### Calculated values: maximum atomic spin moments of crystals of space group P4/mmm

Below are 11 crystals of space group P4/mmm with their maximum atomic spin moments. The values come from calculations with HSE06, run in VASP 6.6.1. Before these calculations, all crystal structures had been relaxed with PBE. The mean atomic mass is not a calculated result. It follows from the formula.

| crystal | mean atomic mass (u) | max. spin moment of an atom (μB) |
|---|---|---|
| KNiF3 | 31.0 | 1.809 |
| KCoF3 | 31.0 | 2.784 |
| Mn6Zn2CN | 48.6 | 3.528 |
| Sr2RuSnO6 | 49.1 | 1.494 |
| Ba2NbFeO6 | 51.9 | 4.235 |
| Ba2NbRuO6 | 56.5 | 0.829 |
| TaFeSn2O6 | 57.0 | 4.259 |
| Mn6Cd2CN | 58.0 | 3.789 |
| MnCrSe2 | 66.2 | 4.541 |
| Mn6Hg2CN | 75.7 | 3.895 |
| Eu2TeS | 115.9 | 6.720 |

The maximum atomic spin moment is largest for Eu2TeS (6.720 μB) and smallest for Ba2NbRuO6 (0.829 μB). A higher mean atomic mass goes with a larger maximum atomic spin moment in most cases here. One exception is Ba2NbRuO6 against KCoF3. Ba2NbRuO6 has the higher mean atomic mass (56.5 u against 31.0 u), but its maximum atomic spin moment is smaller: 0.829 μB against 2.784 μB.